Gathered in the table are 10 crystals that contain niobium, together with their density and mean nearest-neighbour distance as calculated with GPAW 26.7.0 using WC. Only the mean atomic mass is independent of the calculations, being determined by the formula alone.

| crystal | mean atomic mass (u) | density (g/cm³) | mean nearest-neighbour distance (Å) |
|---|---|---|---|
| Li2NbBiO6 (R3) | 41 | 6.17 | 1.98 |
| NbVN2 (Pmm2) | 43 | 7.43 | 2.12 |
| Nb2CN (P-6m2) | 53 | 8.04 | 2.23 |
| CsNbO3 (P4mm) | 55 | 5.17 | 2.10 |
| NbP (I4_1md) | 62 | 6.59 | 2.52 |
| TiNb (CsCl type) | 70 | 6.96 | 2.79 |
| TaNbC (P3m1) | 95 | 11.50 | 2.18 |
| Nb3Sb (Pm-3n) | 100 | 9.25 | 2.70 |
| NbAg (CsCl type) | 100 | 9.56 | 2.83 |
| NbRh3 (Cu3Au type) | 100 | 11.60 | 2.73 |

Taken together, the entries show the mean nearest-neighbour distance growing with the mean atomic mass in most cases, so that a higher mean atomic mass mostly goes with a larger mean nearest-neighbour distance. One pair that goes against it is TaNbC and NbP. Although TaNbC has the higher mean atomic mass, 95 u compared with 62 u, its mean nearest-neighbour distance of 2.18 Å is smaller than the 2.52 Å of NbP. Li2NbBiO6 has the smallest mean nearest-neighbour distance in the table, 1.98 Å, whereas that of NbAg, 2.83 Å, is the largest.